The table below has 11 films with (001) faces in it. The columns are surface energy, work function and net spin moment per atom. None of it is measured. It all comes from LDA runs in VASP 6.6.1.

| crystal | crystal structure | film | surface energy (J/m²) | work function (eV) | net moment per atom (μB) |
|---|---|---|---|---|---|
| GdN(001) | rock salt | 4.9 Å | 1.03 | 2.6 | 3.500 |
| GdSb(001) | rock salt | 15.3 Å | 0.71 | 4.3 | 3.495 |
| Fe(001) | bcc | 13.8 Å | 3.43 | 4.4 | 2.018 |
| MnSe(001) | rock salt | 10.2 Å | 0.47 | 4.4 | 1.926 |
| MnZnTe2(001) | Pnnm | 4.2 Å | 0.29 | 5.1 | 1.183 |
| MnSi(001) | P2_13 | 4.4 Å | 2.74 | 4.7 | 0.970 |
| Co3Cu2(001) | Immm | 12.1 Å | 3.29 | 4.6 | 0.917 |
| FeB(001) | Pnma | 3.9 Å | 3.60 | 5.2 | 0.900 |
| MnGe(001) | P2_13 | 6.9 Å | 1.93 | 4.6 | 0.860 |
| MnMoO4(001) | P2/c | 4.7 Å | 1.34 | 5.4 | 0.658 |
| NiWO4(001) | P2/c | 7.3 Å | 1.67 | 6.1 | 0.283 |

For the net spin moment per atom, the two ends are GdN(001) at 3.500 μB and NiWO4(001) at 0.283 μB. Put the net spin moment per atom next to the work function. Mostly, when one goes up, the other goes down. The trend isn't perfect. Compare MnZnTe2(001) with MnGe(001). Net spin moment per atom: 1.183 μB and 0.860 μB. Work function: 5.1 eV and 4.6 eV. So MnZnTe2(001) has the larger net spin moment per atom, but its work function is larger. GdN(001) and GdSb(001) have nearly equal net spin moments per atom, 3.500 μB and 3.495 μB. Their work functions differ clearly, 2.6 eV and 4.3 eV.